## Elastic constant C13 and elastic constant C11 for a set of crystals of space group P4mm

Calculated elastic constant C13 and elastic constant C11 are tabulated for 9 crystals of space group P4mm. Calculations were done with PET-OMat-S in UPET. The mean atomic mass is given by the chemical formula alone and was not calculated.

```
crystal       mean atomic mass (u)  C13 (GPa)  C11 (GPa)
Al7Ni2Cu3Ru2                 49.93     115.93        205
Co3Ni4Cu                     59.39     148.43        334
Al2Ni2PtRu                   77.92     178.02        261
Na2Re2AsP                    87.38      38.39        119
Ba2Pd4As3P                   95.61      42.30        124
Zr2TaWN2                     95.88     100.47        306
HfNb2WN2                     96.03     186.56        316
HfTiAg3                     109.99      90.13        131
NbReW2                      161.70     179.66        465
```

At 465 GPa, the elastic constant C11 of NbReW2 is the highest in the table. The lowest is that of Na2Re2AsP, at 119 GPa. A tendency is seen: as the elastic constant C11 rises, the elastic constant C13 mostly rises with it. Compare Co3Ni4Cu (elastic constant C11 334 GPa, elastic constant C13 148.43 GPa) with Al2Ni2PtRu (elastic constant C11 261 GPa, elastic constant C13 178.02 GPa). Co3Ni4Cu has the higher elastic constant C11, yet the lower elastic constant C13. A mean elastic constant C11 of 362 GPa is found for the 3 crystals that contain tungsten, against 196 GPa for the rest.

These calculations do not establish that every crystal listed can be made. Some of them exist only on paper.